The following table covers 10 crystals of space group P321. It shows their calculated volume per atom, density and formation energy, obtained with MACE-MPA-0 in MACE 0.3.16. Unlike the other columns, the mean atomic mass was not computed. It is simply read off from the formula.

```
crystal,volume per atom (Å³),density (g/cm³),formation energy (eV/atom),mean atomic mass (u)
SiCO4,11.73,2.5,-1.79,17
ZrTiSi2O8,19.93,2.2,-3.05,27
ZrSiO4,20.82,2.4,-3.05,31
Si2GeSnO8,18.80,2.8,-2.29,31
NbVN2,10.53,6.8,-0.84,43
HfSiO4,20.57,3.6,-3.14,45
HfGeO4,22.65,3.9,-2.58,53
NbMoN2,11.13,8.1,-0.59,54
Ta5NbV2S12,17.50,7.0,-1.14,74
TaNbN2,11.35,11.0,-1.00,75
```

The highest density in this set belongs to TaNbN2, and the lowest density belongs to ZrTiSi2O8. Their values are 11.0 g/cm³ and 2.2 g/cm³. Most crystals with a higher density also have a higher mean atomic mass. This is a tendency, not a strict rule.

SiCO4 and ZrTiSi2O8 go against this tendency. SiCO4 has the higher density of the two (2.5 g/cm³ and 2.2 g/cm³), but its mean atomic mass of 17 u is lower than that of ZrTiSi2O8, which is 27 u. At first sight it is odd that ZrTiSi2O8 is less dense than SiCO4, since its atoms are heavier. The volume per atom explains it. It is 19.93 Å³ for ZrTiSi2O8 and 11.73 Å³ for SiCO4. Because density is mass over volume, this difference outweighs the larger mass. It helps to look at a subset. Among the crystals, 4 contain niobium. Their mean density is 8.2 g/cm³, against 2.9 g/cm³ for the remaining ones. These results come from calculations alone. They do not show that all of the crystals can be made, and some have only ever existed on paper.